# Formation energy and lattice parameter a across crystals of space group P-4m2 that contain selenium

For 8 crystals of space group P-4m2 that contain selenium I calculated the formation energy and lattice parameter a with LDA, using Quantum ESPRESSO, and collected the results in the table below. The mean atomic mass isn't a calculated result. It follows directly from the chemical formula.

```
crystal   formation energy (eV/atom)  mean atomic mass (u)  a (Å)
Li2CrSe2                     −0.6693                  44.8  4.061
Li2NbSe2                     −0.5970                  52.9  4.033
ZnCdSe2                      −0.5807                  83.9  4.071
Li2TaSe2                     −0.4836                  70.6  3.796
ZnPbSe2                      −0.3575                 107.6  4.156
HgCdSe2                      −0.3486                 117.7  4.278
CdPbSe2                      −0.3357                 119.4  4.424
ZnSnSe2                      −0.2816                  85.5  4.096
```

The largest lattice parameter a in the table belongs to CdPbSe2 (4.424 Å). The smallest belongs to Li2TaSe2 (3.796 Å). On the whole, mean atomic mass and lattice parameter a rise together here. Where the mean atomic mass is higher, the lattice parameter a is usually larger as well. For Li2TaSe2 and Li2CrSe2, the mean atomic mass is 70.6 u and 44.8 u, and the lattice parameter a is 3.796 Å and 4.061 Å. Here the crystal with the higher mean atomic mass has the smaller lattice parameter a, against the tendency. The 3 crystals that contain lithium have a mean lattice parameter a of 3.963 Å, and the rest have a mean of 4.205 Å.